# Results for crystals that contain titanium: net spin moment per atom, density of states near the Fermi level and degree of spin polarisation near the Fermi level

For 12 crystals that contain titanium, the following table gives the net spin moment per atom, density of states near the Fermi level and degree of spin polarisation near the Fermi level as calculated with r2SCAN in the unnamed code. Before these calculations, the crystal structures are relaxed with PBEsol. The mean atomic mass in the table is not a result of the calculations but follows from the formula.

\begin{tabular}{lrrrrr}
\hline
crystal & structure & net moment per atom (μB) & DOS within 0.2 eV of the Fermi level (states/eV per atom) & degree of spin polarisation (\%) & mean atomic mass (u) \\
\hline
LaTiPb4 & P6/mmm & 0.4 & 0.679 & 8 & 169 \\
TiNbO4 & P-4m2 & 0.2 & 0.584 & 98 & 34 \\
TiAlO3 & R3c & 0.2 & 0.534 & 100 & 25 \\
Ti3Sn & Fm-3m & 0.5 & 0.521 & 28 & 66 \\
TiCr2S4 & C2/m & 0.9 & 0.408 & 42 & 40 \\
Hf2TiSe6 & Immm & 0.1 & 0.357 & 54 & 98 \\
HfTi3CrN5 & I4mm & 0.2 & 0.351 & 8 & 44 \\
CaTiAsBr & Pmm2 & 0.5 & 0.347 & 88 & 61 \\
SrHfTi2O6 & R32 & 0.2 & 0.298 & 73 & 46 \\
Ti3CrCN3 & Cm & 0.2 & 0.263 & 47 & 31 \\
ScTiO3 & R-3c & 0.2 & 0.236 & 98 & 28 \\
TiNiBi2Te6 & R3 & 0.2 & 0.219 & 5 & 129 \\
\hline
\end{tabular}

The degree of spin polarisation near the Fermi level ranges from 5 % for TiNiBi2Te6 to 100 % for TiAlO3. Where the degree of spin polarisation near the Fermi level is higher, the mean atomic mass is mostly lower. Compared with HfTi3CrN5, Hf2TiSe6 has a higher degree of spin polarisation near the Fermi level, 54 % against 8 %, but a mean atomic mass that is higher, 98 u against 44 u. The 4 crystals that contain oxygen have a mean degree of spin polarisation near the Fermi level of 92 %, the others a mean of 35 %.